### A table of point defects in crystals that contain germanium and their distance to the site's neighbours and change in volume per atom

We calculated the distance to the site's neighbours and change in volume per atom of 12 point defects in crystals that contain germanium. The method was PBEsol, and the program was VASP 6.6.1. The results fill the table below.

| crystal | crystal structure | defect | mean distance to neighbours (Å) | change in volume (%) |
|---|---|---|---|---|
| Si11Ge3 | Imm2 | 9.09% B | 2.12 | -6.1 |
| GeSn4Te4Se | R3m | 25% Sb | 3.01 | -3.0 |
| Ge7Sn | P3m1 | In-doped, cell of 32 atoms | 2.58 | -0.3 |
| AlMoGe | P3_212 | Ga-doped, cell of 27 atoms | 2.71 | 0.2 |
| Pd2Pt2Si3Ge | Pm | 12.5% Au | 2.72 | 0.8 |
| SiGeO4 | Cmmm | Ti-doped, −2.25% biaxial strain in the (001) plane, cell of 24 atoms | 1.90 | 0.8 |
| SiGe | R-3m | 7.14% Al, −1% biaxial strain in the (0001) plane | 2.43 | 0.8 |
| Si9Ge | I-4m2 | 11.1% Ga | 2.43 | 1.5 |
| GeSn | P3m1 | Bi-doped, cell of 24 atoms | 2.89 | 1.5 |
| MgGeO3 | R-3 | S-doped, cell of 40 atoms | 2.26 | 3.7 |
| Ni6SiGe | P4/mmm | 16.7% Al | 2.48 | 4.5 |
| Si6GeC5 | Cm | 16.7% Sb | 2.30 | 9.0 |

At the top for distance to the site's neighbours stands GeSn4Te4Se with 25% Sb, with 3.01 Å. At the bottom stands Ti-doped SiGeO4, with 1.90 Å. Does the change in volume per atom follow the distance to the site's neighbours here? Not in any clear way. 3 crystals in the table contain tin. Their mean distance to the site's neighbours is 2.83 Å. For the rest, it is 2.37 Å.